## Computed mean nearest-neighbour distance, formation energy and density of crystals of space group P4/mmm that contain nitrogen

The table below lists the mean nearest-neighbour distance, formation energy and density of 10 crystals of space group P4/mmm that contain nitrogen, calculated with SevenNet-0 in SevenNet 0.13.0. The mean atomic mass in the table is not a calculated result but follows directly from the chemical formula.

| crystal | mean nearest-neighbour distance (Å) | formation energy (eV/atom) | density (g/cm³) | mean atomic mass (u) |
|---|---|---|---|---|
| Ca2MgSbN | 2.505 | -0.9412 | 3.801 | 48.05 |
| Ca2MgAsN | 2.447 | -1.0074 | 3.283 | 38.68 |
| Ca2MgPN | 2.420 | -0.9440 | 2.624 | 29.89 |
| YInN2 | 2.387 | -0.7779 | 6.885 | 57.94 |
| ZrHfN2 | 2.288 | -1.7464 | 10.301 | 74.43 |
| ScTiN2 | 2.184 | -1.8683 | 4.798 | 30.21 |
| ScAlN2 | 2.157 | -1.4555 | 4.096 | 24.99 |
| VMoN2 | 2.117 | -0.5805 | 7.649 | 43.73 |
| Mn6PdRuN2 | 2.065 | -0.2213 | 8.330 | 56.51 |
| HfV3N4 | 2.030 | -1.1584 | 8.438 | 48.42 |

No crystal here exceeds Ca2MgSbN in mean nearest-neighbour distance, and none falls below HfV3N4, whose value of 2.030 Å compares with 2.505 Å for Ca2MgSbN. Crystals with a larger mean nearest-neighbour distance tend to have a lower density, though the trend is not strict. Compare ZrHfN2 with VMoN2. The former has the larger mean nearest-neighbour distance, 2.288 Å against 2.117 Å, but its density is higher, 10.301 g/cm³ against 7.649 g/cm³. Ca2MgSbN is also an exception when set beside Ca2MgPN, because its mean nearest-neighbour distance of 2.505 Å is larger than the 2.420 Å of Ca2MgPN while its density of 3.801 g/cm³ is higher than the 2.624 g/cm³ of Ca2MgPN. For Ca2MgPN 2.420 Å, Ca2MgAsN 2.447 Å, Ca2MgSbN 2.505 Å, the mean nearest-neighbour distance climbs at every step as the changing element moves further down its group.